### Crystals of space group R-3m: density and volume per atom

For 19 crystals of space group R-3m, r2SCAN calculations in VASP yield the density and volume per atom shown in the table. The calculations do not produce the mean atomic mass. The formula determines it.

| crystal | density (g/cm³) | mean atomic mass (u) | volume per atom (Å³) |
|---|---|---|---|
| HfNbC2 | 10.4 | 73.85 | 11.78 |
| Ru2BC | 9.3 | 56.24 | 10.08 |
| Rb4Au7Sn2 | 8.2 | 150.62 | 30.49 |
| Co3CuPd4O8 | 7.9 | 49.63 | 10.46 |
| LuTlS2 | 7.3 | 110.87 | 25.08 |
| Y4Zn2CuIr | 7.2 | 92.77 | 21.37 |
| SrCu4As2 | 6.9 | 70.24 | 16.86 |
| Zr3NbC4 | 6.8 | 51.83 | 12.57 |
| TiVN2 | 5.8 | 31.71 | 9.08 |
| Sn2Te3S | 5.7 | 108.71 | 31.58 |
| ZrHfS4 | 5.7 | 66.33 | 19.36 |
| LaSiO | 5.0 | 61.00 | 20.17 |
| BaNi4O8 | 4.7 | 38.47 | 13.59 |
| K2PbP3 | 4.4 | 63.05 | 24.06 |
| LiCrO2 | 4.3 | 22.73 | 8.78 |
| ScAlN2 | 4.2 | 24.99 | 9.85 |
| Sr2SeS | 4.1 | 71.57 | 29.26 |
| LiAgCl2 | 4.0 | 46.43 | 19.06 |
| NaAgCl2 | 3.9 | 50.44 | 21.57 |

The mean atomic mass and the volume per atom mostly increase together across the table. The trend fails for HfNbC2 against NaAgCl2: HfNbC2 leads in mean atomic mass (73.85 u against 50.44 u), but its volume per atom is smaller (11.78 Å³ against 21.57 Å³).